Electron affinity, minimum direct gap and ionisation energy of films with (001) faces

This brief covers 19 films with (001) faces. Their electron affinity, minimum direct gap and ionisation energy were calculated with HSE06@PBE, run in GPAW 26.7.0. All structures were relaxed with PBEsol before these calculations.

\begin{tabular}{lrrrrr}
\hline
crystal & crystal structure & film & electron affinity (eV) & minimum direct gap (eV) & ionisation energy (eV) \\
\hline
ZnO(001) & rock salt & 19.2 Å & 3.94 & 3.80 & 6.5 \\
Zr3Ge2O10(001) & – & 8 Å, Ge at the surface & 3.89 & 4.41 & 8.3 \\
ZrS2(001) & P2\_1/c & 9.3 Å & 3.80 & 2.23 & 5.9 \\
PbI2(001) & rutile & 4.7 Å & 3.30 & 3.29 & 6.6 \\
HfGeO4(001) & I4\_1/a & 7.8 Å & 3.30 & 5.76 & 8.8 \\
Cs2AgAuCl4(001) & – & 11 Å, Au at the surface & 3.18 & 2.76 & 5.9 \\
NaZnF3(001) & Pnma & 10.8 Å & 3.06 & 6.18 & 9.2 \\
SrZnO2(001) & Pnma & 16.9 Å & 3.02 & 3.72 & 6.7 \\
LuNbO4(001) & P2/c & 7.8 Å & 2.95 & 5.58 & 8.5 \\
SnF2(001) & P4\_12\_12 & 6.2 Å & 2.59 & 4.21 & 6.6 \\
AgAsO2(001) & C2 & 12.6 Å & 2.58 & 3.74 & 6.1 \\
HfSO(001) & P2\_13 & 8.4 Å & 2.46 & 3.54 & 5.8 \\
GaCl2(001) & Pnna & 4.7 Å & 2.38 & 5.20 & 7.6 \\
ZrO2(001) & I4\_1/amd & 13.3 Å & 2.04 & 5.26 & 7.1 \\
NaBr(001) & rock salt & 14.8 Å & 1.82 & 5.37 & 7.2 \\
Na5Br2Cl3(001) & C2/m & 12.8 Å & 1.79 & 5.68 & 7.5 \\
MgZr2O5(001) & Cmcm & 15.6 Å & 1.28 & 5.46 & 6.6 \\
RbCl(001) & rock salt & 9.8 Å & 1.01 & 6.05 & 7.1 \\
KF(001) & rock salt & 10.6 Å & 0.66 & 7.16 & 7.8 \\
\hline
\end{tabular}

Values of minimum direct gap range from 2.23 eV for ZrS2(001) to 7.16 eV for KF(001). The ionisation energy and the minimum direct gap broadly move together: crystals with a higher ionisation energy generally have a larger minimum direct gap. Compare Zr3Ge2O10(001) with RbCl(001): the ionisation energy is 8.3 eV against 7.1 eV, so higher for Zr3Ge2O10(001), while the minimum direct gap of Zr3Ge2O10(001) is smaller, 4.41 eV against 6.05 eV. Of the entries, 3 contain fluorine. Their mean minimum direct gap is 5.85 eV, compared with 4.49 eV for the others.